What follows is a table of 13 films with (110) faces together with their electron affinity, minimum direct gap and ionisation energy, each value calculated with LDA in SIESTA 5.4.2. The structures used here were relaxed beforehand with PBE, a separate method from the one used for the properties.

| crystal | crystal structure | film | electron affinity (eV) | minimum direct gap (eV) | ionisation energy (eV) |
|---|---|---|---|---|---|
| Pb6Te2SeS3(110) | P2/m | 3.8 Å | 4.0 | 0.280 | 4.3 |
| Sc4AlN5(110) | I4/mmm | 8.9 Å | 3.4 | 0.328 | 3.7 |
| GaSb(110) | zinc blende | 17.6 Å | 4.2 | 0.328 | 4.6 |
| SnTe(110) | rock salt | 13.6 Å | 4.2 | 0.457 | 4.7 |
| GeSn(110) | zinc blende | 8.8 Å, H-capped | 4.1 | 0.507 | 4.6 |
| Sc2InN3(110) | I4/mmm | 4.6 Å | 3.4 | 0.841 | 4.2 |
| Sc3InN4(110) | P4/mmm | 6.8 Å | 3.1 | 1.042 | 4.1 |
| AlAs(110) | zinc blende | 14.2 Å | 4.6 | 1.374 | 5.4 |
| GeSe2(110) | I-42d | 6.4 Å | 4.5 | 1.438 | 5.9 |
| In2Ge2O7(110) | C2/m | 10.6 Å | 6.3 | 1.443 | 7.6 |
| MgO(110) | – | 14 Å, Mg at the surface | 2.6 | 2.114 | 4.7 |
| CuBS2(110) | I-42d | 3.6 Å | 3.9 | 2.145 | 6.0 |
| SiC(110) | zinc blende | 6.2 Å, H-capped | 2.9 | 2.426 | 5.3 |

Of the crystals in the table, SiC(110) has the largest minimum direct gap, at 2.426 eV, and Pb6Te2SeS3(110) the smallest minimum direct gap, at 0.280 eV. In general, a higher ionisation energy goes along with a larger minimum direct gap in these crystals, with some exceptions. A counterexample appears with GaSb(110) and Sc3InN4(110): with 4.6 eV against 4.1 eV, GaSb(110) has the higher ionisation energy, and still its minimum direct gap is smaller, at 0.328 eV compared with 1.042 eV.